### Volume per atom and density of crystals that contain calcium

The volume per atom and density of 10 crystals that contain calcium were calculated with CHGNet 0.3.0. The program was the chgnet package. The results are in the table. Note the mean atomic mass column. It is taken from the formula, not from the calculations.

| crystal | structure | volume per atom (Å³) | mean atomic mass (u) | density (g/cm³) |
|---|---|---|---|---|
| CsCaBr3 | cubic perovskite | 38.562 | 82.54 | 3.55 |
| Ca2NbVO6 | P4/mmm | 12.705 | 32.00 | 4.18 |
| Ca2TiNbO6 | P4/mmm | 12.638 | 31.69 | 4.16 |
| CaV2O6 | C2/m | 15.985 | 26.44 | 2.75 |
| CaCuF4 | I4/mcm | 13.146 | 29.94 | 3.78 |
| Ca2BrN | R-3m | 20.815 | 43.52 | 3.47 |
| Ca2TiVO6 | P4/mmm | 11.594 | 27.50 | 3.94 |
| Ca3PbO | Pm-3m | 23.422 | 68.69 | 4.87 |
| Ca2Mn2N | P4/mmm | 19.393 | 40.81 | 3.49 |
| CaSn3 | Cu3Au type | 27.590 | 99.05 | 5.96 |

CsCaBr3 has the largest volume per atom in the table, 38.562 Å³. The smallest volume per atom belongs to Ca2TiVO6, with 11.594 Å³. The mean atomic mass and the volume per atom mostly rise together. A crystal with a higher mean atomic mass usually has a larger volume per atom. The trend fails for Ca2TiNbO6 and CaV2O6. Their mean atomic mass values are 31.69 u and 26.44 u. Their volume per atom values are 12.638 Å³ and 15.985 Å³. The volume per atom of Ca2TiNbO6 is smaller, although its mean atomic mass is higher.